### Table: band gap and electron affinity of films that contain tellurium

The table lists 12 films that contain tellurium together with their band gap and electron affinity. All values were calculated with LDA in CP2K 2026.2. A different method, r2SCAN, was used to relax the structures first.

```
crystal          crystal structure    film  band gap (eV)  electron affinity (eV)
Hg5TeSe4(100)                I-4m2   8.8 Å            0.5                     4.8
Cd3Te2Se(010)                 Imm2  20.2 Å            0.8                     4.7
Sc2GeTe4(100)                I-4m2   5.9 Å            0.8                     4.5
CdHg4Te5(100)                I-4m2   9.2 Å            0.8                     4.4
ZnHg4Te5(11-20)                R3m   9.1 Å            0.9                     4.2
Cd2HgTe2S(010)                Imm2   4.5 Å            1.1                     4.4
ZnCdHgTe3(010)                Imm2   6.7 Å            1.2                     4.0
Cd5Te4S(11-20)                 R3m   9.0 Å            1.3                     4.2
CdPbTeSe(11-20)                R3m   6.4 Å            1.5                     3.6
MgZn2Te3(11-20)               P3m1   6.5 Å            1.8                     3.7
KNaTe(001)                    Pnma   4.6 Å            1.9                     1.6
MgHgTe2(11-20)                 R3m   4.6 Å            2.0                     3.6
```

The band gap is largest for MgHgTe2(11-20) (2.0 eV) and smallest for Hg5TeSe4(100) (0.5 eV). Sorting the rows by electron affinity reveals a pattern. Crystals whose electron affinity is larger tend to have a band gap that is smaller, though not in every case. Not every pair fits. Compare Cd2HgTe2S(010) (electron affinity 4.4 eV, band gap 1.1 eV) with ZnHg4Te5(11-20) (electron affinity 4.2 eV, band gap 0.9 eV). The electron affinity is larger for Cd2HgTe2S(010), and yet the band gap is larger.